Calculated minimum direct gap, heat capacity at 300 K, maximum zone-centre phonon frequency without LO shift and volume per atom of crystals that contain arsenic

The following table collects minimum direct gap, heat capacity at 300 K, maximum zone-centre phonon frequency without LO shift and volume per atom for 11 crystals that contain arsenic. These are calculated values, obtained with PBEsol using VASP 6.6.1.

| crystal | structure | minimum direct gap (eV) | isobaric heat capacity at 300 K (J/(K·mol of atoms)) | max. phonon at Γ, no LO shift (cm⁻¹) | volume per atom (Å³) |
|---|---|---|---|---|---|
| MgSnAs2 | I-42d | 0.472 | 23.36 | 284.21 | 27.57 |
| AlIn3As4 | P-43m | 0.195 | 23.45 | 326.20 | 26.75 |
| In4AsP3 | R3m | 0.205 | 22.99 | 324.04 | 26.08 |
| AlGaInAs3 | Imm2 | 0.450 | 23.12 | 356.77 | 24.51 |
| Al3InAs4 | Pm | 1.141 | 22.61 | 359.20 | 24.12 |
| GaAl3As4 | P-4m2 | 1.342 | 22.43 | 384.71 | 22.88 |
| CdSiAsP | I2_12_12_1 | 1.114 | 22.12 | 458.87 | 22.30 |
| Al2AsP | I-42d | 1.361 | 21.40 | 422.47 | 21.65 |
| Al3AsP2 | Imm2 | 1.443 | 21.16 | 431.36 | 21.24 |
| CaZn2As2 | P-3m1 | 0.438 | 24.20 | 214.35 | 20.40 |
| CaBe2As2 | P-3m1 | 1.321 | 21.62 | 469.34 | 17.31 |

Crystals with a higher heat capacity at 300 K tend to have a lower maximum zone-centre phonon frequency without LO shift. We should not read too much into this tendency. For CdSiAsP the heat capacity at 300 K is 22.12 J/(K·mol of atoms) and for Al2AsP it is 21.40 J/(K·mol of atoms), so CdSiAsP has the higher heat capacity at 300 K. Its maximum zone-centre phonon frequency without LO shift, however, is higher, at 458.87 cm⁻¹ against 422.47 cm⁻¹. Among the crystals, 4 contain phosphorus. Their mean heat capacity at 300 K is 21.92 J/(K·mol of atoms), against 22.97 J/(K·mol of atoms) for the other crystals.